## Bulk modulus, shear modulus and mean nearest-neighbour distance of crystals that contain silver from calculation

For 7 crystals that contain silver I calculated the bulk modulus, shear modulus and mean nearest-neighbour distance with r2SCAN+D4, running the calculations in the unnamed code. The results are in the table that follows.

\begin{tabular}{lrrrr}
\hline
crystal & structure & bulk modulus (GPa) & shear modulus (GPa) & mean nearest-neighbour distance (Å) \\
\hline
AgBr & zinc blende & 34 & 1.6 & 2.69 \\
CuAg3Br4 & P-43m & 38 & 1.7 & 2.53 \\
CuAgBr2 & P-4m2 & 41 & 2.4 & 2.50 \\
Cu3AgBr4 & P-43m & 47 & 5.0 & 2.48 \\
Ag3SI & R3 & 51 & 11.9 & 2.63 \\
InAgS2 & R-3m & 80 & 25.3 & 2.67 \\
Na2In3AgS6 & C2/m & 62 & 32.9 & 2.67 \\
\hline
\end{tabular}

- As a tendency, the bulk modulus and the shear modulus rise together in this table.
- Compare InAgS2 with Na2In3AgS6. Although InAgS2 has the higher bulk modulus, 80 GPa against 62 GPa, its shear modulus of 25.3 GPa is lower than that of Na2In3AgS6, 32.9 GPa.
- The mean bulk modulus is 64 GPa for the 3 crystals that contain sulfur and 40 GPa for all other crystals here.
- The bulk modulus ranges from 34 GPa for AgBr to 80 GPa for InAgS2.